Crystals that contain magnesium: volume per atom, band gap and formation energy

We consider 13 crystals that contain magnesium. Their volume per atom, band gap and formation energy, given in the table, are results of PBEsol calculations carried out in VASP.

```json
[
  {"crystal": "MgHgSbBr", "structure": "R3m", "volume per atom (Å³)": 34.8, "band gap (eV)": 0.00, "formation energy (eV/atom)": -0.33},
  {"crystal": "MgZrSb2", "structure": "R-3m", "volume per atom (Å³)": 25.0, "band gap (eV)": 0.00, "formation energy (eV/atom)": -0.42},
  {"crystal": "CaMg14Zr", "structure": "P-6m2", "volume per atom (Å³)": 23.3, "band gap (eV)": 0.00, "formation energy (eV/atom)": 0.03},
  {"crystal": "MgZnGa", "structure": "I-4m2", "volume per atom (Å³)": 20.7, "band gap (eV)": 0.00, "formation energy (eV/atom)": 0.19},
  {"crystal": "MgZn3S4", "structure": "Pmn2_1", "volume per atom (Å³)": 20.0, "band gap (eV)": 2.36, "formation energy (eV/atom)": -0.96},
  {"crystal": "Mg3ZnS2O2", "structure": "Cmmm", "volume per atom (Å³)": 13.7, "band gap (eV)": 2.16, "formation energy (eV/atom)": -1.53},
  {"crystal": "MgZn2O3", "structure": "Imm2", "volume per atom (Å³)": 11.8, "band gap (eV)": 1.40, "formation energy (eV/atom)": -1.89},
  {"crystal": "MgZn2CuO4", "structure": "P3m1", "volume per atom (Å³)": 11.7, "band gap (eV)": 0.00, "formation energy (eV/atom)": -1.51},
  {"crystal": "MgSnO3", "structure": "R3c", "volume per atom (Å³)": 11.2, "band gap (eV)": 2.40, "formation energy (eV/atom)": -2.20},
  {"crystal": "MgSc2GeO6", "structure": "P4/mmm", "volume per atom (Å³)": 10.2, "band gap (eV)": 0.95, "formation energy (eV/atom)": -2.34},
  {"crystal": "MgGa2O4", "structure": "Imma", "volume per atom (Å³)": 10.2, "band gap (eV)": 2.64, "formation energy (eV/atom)": -2.26},
  {"crystal": "MgCdGe2O6", "structure": "Pmn2_1", "volume per atom (Å³)": 9.9, "band gap (eV)": 1.93, "formation energy (eV/atom)": -1.81},
  {"crystal": "Mg2SiO4", "structure": "Pbam", "volume per atom (Å³)": 8.8, "band gap (eV)": 4.56, "formation energy (eV/atom)": -2.81}
]
```

Although the band gap of MgZn3S4, 2.36 eV, is close to that of MgSnO3, 2.40 eV, their formation energies differ clearly: -0.96 eV/atom against -2.20 eV/atom. In most cases, the crystals whose band gap is larger are those whose formation energy is lower. The tendency does not hold in every case. Compare MgZn3S4 and MgSc2GeO6: the former has the larger band gap (2.36 eV against 0.95 eV), but its formation energy is higher (-0.96 eV/atom against -2.34 eV/atom). A further exception should be recorded. Of Mg3ZnS2O2 and MgZn2O3, it is Mg3ZnS2O2 that has the larger band gap (2.16 eV, compared with 1.40 eV for MgZn2O3). Nevertheless, its formation energy is higher, with -1.53 eV/atom for Mg3ZnS2O2 and -1.89 eV/atom for MgZn2O3. If we separate the 8 crystals that contain oxygen from the rest, we find a mean band gap of 2.00 eV for them and of 0.47 eV for the others.

As a rule, PBEsol underestimates band gaps in comparison with measurement.